The density of states near the Fermi level, surface energy and work function of the 10 films with (311) faces in the following table are calculated values, obtained with r2SCAN as implemented in VASP.

```
crystal     crystal structure   film  DOS within 0.2 eV of the Fermi level (states/eV per atom)  surface energy (J/m²)  work function (eV)
Pt(311)                   fcc  3.5 Å                                                        1.8                  1.973               5.449
Ni3Si(311)         Cu3Au type  7.3 Å                                                        0.9                  2.509               4.691
Pd(311)                   fcc  8.2 Å                                                        2.0                  1.802               4.985
ThB6(311)               Pm-3m  4.9 Å                                                        0.2                  2.258               4.246
Ta(311)                   bcc  3.5 Å                                                        1.4                  2.851               4.013
Al2Pt(311)       antifluorite  7.1 Å                                                        0.5                  1.860               4.521
GaFe3(311)         Cu3Au type  6.5 Å                                                        0.7                  2.275               4.366
Mg(311)                   fcc  6.8 Å                                                        0.5                  0.805               3.561
Ir(311)                   fcc  6.9 Å                                                        1.2                  3.079               5.270
VIr3(311)          Cu3Au type  6.9 Å                                                        1.0                  3.407               4.782
```

The surface energy and the work function show no clear relation to each other in this table. Among the entries, VIr3(311) has the highest surface energy at 3.407 J/m², while Mg(311) has the lowest, at 0.805 J/m².